# Crystals that contain silicon compared by formation energy and minimum direct gap

Here are 13 crystals that contain silicon with their formation energy and minimum direct gap. The values come from r2SCAN+D3(BJ) calculations run in VASP 6.6.1. The mean atomic mass is taken from the formula, not from any of the calculations.

| crystal | formation energy (eV/atom) | minimum direct gap (eV) | mean atomic mass (u) |
|---|---|---|---|
| SiPbAs2 (R3m) | 0.0523 | 0.5 | 96.28 |
| SiTe2 (Ibam) | -0.0448 | 0.5 | 94.43 |
| SiGe7 (Amm2) | 0.0070 | 0.5 | 67.06 |
| SiGe11 (P3m1) | 0.0054 | 0.6 | 68.92 |
| Si2PbC3 (P3m1) | 0.4746 | 1.2 | 49.90 |
| ZnSiN2 (P3m1) | -0.7051 | 1.2 | 30.37 |
| Si3SnC4 (Pmm2) | -0.0415 | 1.6 | 31.38 |
| ScSiSe3 (R-3) | -1.2257 | 1.6 | 61.99 |
| SiSeS (P3m1) | -0.5290 | 1.8 | 46.37 |
| Si3GeC2O4 (C2) | -1.5220 | 3.0 | 24.49 |
| SiS2 (Ibam) | -0.8191 | 3.5 | 30.74 |
| SiC (R3m) | -0.3840 | 3.7 | 20.05 |
| SiC (zinc blende) | -0.3844 | 5.1 | 20.05 |

With 30.37 u and 30.74 u, ZnSiN2 and SiS2 are almost level in mean atomic mass. Their minimum direct gap is another matter: 1.2 eV against 3.5 eV. Broadly, the crystals with a higher mean atomic mass are the ones with a smaller minimum direct gap, though there are exceptions. A case that breaks the pattern is SiSeS. Its mean atomic mass is higher than that of ZnSiN2 (46.37 u vs. 30.37 u), and still its minimum direct gap is larger, 1.8 eV against 1.2 eV for ZnSiN2. For the 5 crystals that contain carbon, the mean minimum direct gap is 2.9 eV. For all the others it is 1.3 eV.